# Effective electron mass, band gap and effective hole mass for a set of crystals that contain selenium

I run GLLB-SC calculations in GPAW for 13 crystals that contain selenium, and the table shows the resulting effective electron mass, band gap and effective hole mass. For the structures, I rely on relaxations done with r2SCAN before the present calculations.

| crystal | structure | electron mass (mₑ) | band gap (eV) | hole mass (mₑ) |
|---|---|---|---|---|
| Cd2TeSe | P-4m2 | 0.1 | 1.14 | 0.2 |
| MgCdHgSe3 | P3m1 | 0.1 | 1.00 | 0.3 |
| Cd4TeSe2S | Pmm2 | 0.1 | 1.06 | 0.3 |
| GaAgSeS | I2_12_12_1 | 0.1 | 1.76 | 0.4 |
| Zn4TeSe2S | P3m1 | 0.1 | 0.95 | 0.3 |
| Zn4TeSeS2 | Cm | 0.2 | 1.75 | 0.4 |
| PbSe | rock salt | 0.2 | 1.01 | 0.2 |
| BeCd5SeS5 | Cm | 0.2 | 2.43 | 0.5 |
| CdPbSe2 | I4/mcm | 0.3 | 0.61 | 0.3 |
| MgSe | rock salt | 0.3 | 3.94 | 0.4 |
| SnSeS | I2_12_12_1 | 0.3 | 3.00 | 0.7 |
| CaSe | rock salt | 0.4 | 4.13 | 0.5 |
| SrSeS | Cmmm | 0.7 | 2.10 | 1.0 |

CaSe has the largest band gap in the table, 4.13 eV, and CdPbSe2 the smallest, 0.61 eV. On the whole, the effective hole mass rises with the band gap: where the band gap is larger, the effective hole mass tends to be larger too. Compare Cd2TeSe with MgCdHgSe3. The band gap is 1.14 eV for Cd2TeSe and 1.00 eV for MgCdHgSe3. The effective hole mass is 0.2 mₑ and 0.3 mₑ. So Cd2TeSe has the larger band gap and yet the smaller effective hole mass. I find the same kind of exception when I compare PbSe with CdPbSe2. With 1.01 eV against 0.61 eV, PbSe has the larger band gap, and still its effective hole mass is smaller: 0.2 mₑ, where CdPbSe2 gives 0.3 mₑ. The crystals that contain cadmium (5 of them) have a mean band gap of 1.25 eV, the others one of 2.33 eV.